# A table of maximum gap near the Fermi level and maximum atomic spin moment for point defects in crystals that contain selenium

The table below lists the maximum gap near the Fermi level and maximum atomic spin moment of 7 point defects in crystals that contain selenium. All values were calculated with HSE06 using VASP 6.6.1. The crystal structures were relaxed beforehand with PBE+D3(BJ), a different method from the one used for these values.

| crystal | crystal structure | defect | max. gap near the Fermi level (eV) | max. spin moment of an atom (μB) |
|---|---|---|---|---|
| SbSeI | Pnma | 12.5% Te | 0.858 | 0.43 |
| TiSnSeS3 | P3m1 | S vacancy (site 2 of 3), cell of 23 atoms | 0.813 | 0.64 |
| WMoSe3S | P3m1 | Cl-doped, cell of 24 atoms | 0.671 | 0.25 |
| W2Se3S | P3m1 | Br-doped, cell of 24 atoms | 0.666 | 0.30 |
| Se | P3_121 | Se vacancy, cell of 26 atoms | 0.562 | 0.00 |
| ScSb3Te4Se2 | R3m | Te-on-Sb antisite (site 2 of 3), cell of 30 atoms | 0.386 | 0.16 |
| Bi2Te2Se | R-3m | Se-on-Bi antisite, cell of 35 atoms | 0.294 | 0.11 |

The maximum gap near the Fermi level of SbSeI with 12.5% Te, 0.858 eV, is the largest in the table, while that of the Se-on-Bi antisite in Bi2Te2Se, 0.294 eV, is the smallest. Crystals with a larger maximum atomic spin moment tend to have a larger maximum gap near the Fermi level as well. The S vacancy in TiSnSeS3 and SbSeI with 12.5% Te are one example that goes against this tendency. The S vacancy in TiSnSeS3 has the larger maximum atomic spin moment (0.64 μB against 0.43 μB), but its maximum gap near the Fermi level is smaller: 0.813 eV against 0.858 eV.